The table below lists the volume per atom and density of 7 crystals of two elements, calculated with PBEsol+SOC in VASP 6.6.1. Unlike the other columns, the mean atomic mass is taken from the formula rather than calculated.

<table>
<tr><th>crystal</th><th>structure</th><th>mean atomic mass (u)</th><th>volume per atom (Å³)</th><th>density (g/cm³)</th></tr>
<tr><td>CdPd</td><td>CsCl type</td><td>109.41</td><td>16.6</td><td>10.9</td></tr>
<tr><td>SiGe</td><td>P-6m2</td><td>50.36</td><td>21.5</td><td>3.9</td></tr>
<tr><td>SiSn</td><td>P-6m2</td><td>73.40</td><td>27.1</td><td>4.5</td></tr>
<tr><td>SiGe3</td><td>P-3m1</td><td>61.49</td><td>22.2</td><td>4.6</td></tr>
<tr><td>BeAu</td><td>CsCl type</td><td>102.99</td><td>12.5</td><td>13.7</td></tr>
<tr><td>ZrSe</td><td>WC type</td><td>85.10</td><td>19.5</td><td>7.3</td></tr>
<tr><td>Ge3Sn</td><td>P-3m1</td><td>84.15</td><td>25.9</td><td>5.4</td></tr>
</table>

Crystals with a larger volume per atom mostly have a lower density, though not in every case. Compare Ge3Sn with SiGe. The volume per atom of Ge3Sn is larger (25.9 Å³ against 21.5 Å³), yet its density (5.4 g/cm³) is higher than that of SiGe (3.9 g/cm³). Ge3Sn is denser than SiGe even though it has the larger volume per atom. The reason is that its atoms are heavier on average: 84.15 u against 50.36 u. Of all entries, SiSn has the largest volume per atom at 27.1 Å³, while BeAu has the smallest at 12.5 Å³.